**Volume per atom and density of crystals that contain manganese from calculation**

The table lists the volume per atom and density of 12 crystals that contain manganese, calculated with PBE in the unnamed plane-wave code. Only the chemical formula is needed for the mean atomic mass, so it is not a result of the calculations. Because PBE usually yields volumes slightly above the measured ones, the resulting densities are slightly underestimated.

| crystal | structure | mean atomic mass (u) | volume per atom (Å³) | density (g/cm³) |
|---|---|---|---|---|
| TiMnH6 | Fm-3m | 13.6 | 10.1 | 2.234 |
| MnAl2 | fluorite | 36.3 | 16.0 | 3.772 |
| MnAl3 | Fm-3m | 34.0 | 14.0 | 4.018 |
| MnO | wurtzite | 35.5 | 14.3 | 4.107 |
| MnPdBrF2 | P4/mmm | 55.9 | 19.2 | 4.825 |
| MnInCu | P4/mmm | 77.8 | 22.8 | 5.666 |
| Mn2Zn | antifluorite | 58.4 | 16.7 | 5.807 |
| EuMn | CsCl type | 103.4 | 26.6 | 6.465 |
| MnAs | WC type | 64.9 | 14.6 | 7.404 |
| MnSb | NiAs type | 88.3 | 17.6 | 8.317 |
| MnCu5 | P4/mmm | 62.1 | 12.3 | 8.367 |
| Mn3Cu | Cu3Au type | 57.1 | 11.0 | 8.656 |

In general, the mean atomic mass is higher where the density is higher. Mn3Cu does not follow this tendency: its density is higher than that of MnInCu (8.656 g/cm³ compared with 5.666 g/cm³), yet its mean atomic mass is lower (57.1 u compared with 77.8 u).

Although its atoms are heavier, MnInCu is less dense than Mn3Cu because they take up more room, with a volume per atom of 22.8 Å³ against 11.0 Å³. The density ranges from 2.234 g/cm³ for TiMnH6 to 8.656 g/cm³ for Mn3Cu.